**Table of outward shift of the neighbours and defect formation energy for zinc vacancies**

This table collects calculated outward shift of the neighbours and defect formation energy for 8 zinc vacancies, obtained with MACE-MPA-0+D3(BJ) in MACE 0.3.16.

```
crystal     crystal structure                                               defect  mean outward shift of neighbours (Å)  defect formation energy (eV)
ZnHgSeS                   R3m           Zn vacancy (next to 4 S), cell of 47 atoms                                -0.078                           2.9
Mg2ZnCdTe4                 P1           Zn vacancy (site 1 of 2), cell of 31 atoms                                -0.129                           1.8
MgZnCdO3                 P3m1                         Zn vacancy, cell of 23 atoms                                 0.119                           4.4
MgZnSeS                  P3m1                         Zn vacancy, cell of 35 atoms                                 0.014                           3.2
TiZn                CsCl type                         Zn vacancy, cell of 31 atoms                                -0.119                           1.7
MgZnO2                   P3m1                         Zn vacancy, cell of 35 atoms                                 0.178                           4.4
Zn2SeS                    R3m  Zn vacancy (next to 3 S and 1 Se), cell of 27 atoms                                -0.088                           3.1
MgZn2O3                    Cm           Zn vacancy (site 2 of 4), cell of 35 atoms                                 0.210                           4.4
```

The outward shift of the neighbours ranges from -0.129 Å for the Zn vacancy in Mg2ZnCdTe4 to 0.210 Å for the Zn vacancy in MgZn2O3. Crystals with a higher defect formation energy mostly have a larger outward shift of the neighbours as well, though not without exception.

The tendency does not hold for the Zn vacancy in Mg2ZnCdTe4 and the Zn vacancy in TiZn. With 1.8 eV against 1.7 eV, the Zn vacancy in Mg2ZnCdTe4 leads in defect formation energy, while its outward shift of the neighbours of -0.129 Å is smaller than the -0.119 Å of the Zn vacancy in TiZn. For the 3 crystals that contain oxygen, the mean outward shift of the neighbours comes to 0.169 Å. The remaining crystals average -0.080 Å.

The energies listed are for neutral defects, where atoms are exchanged with the pure elements.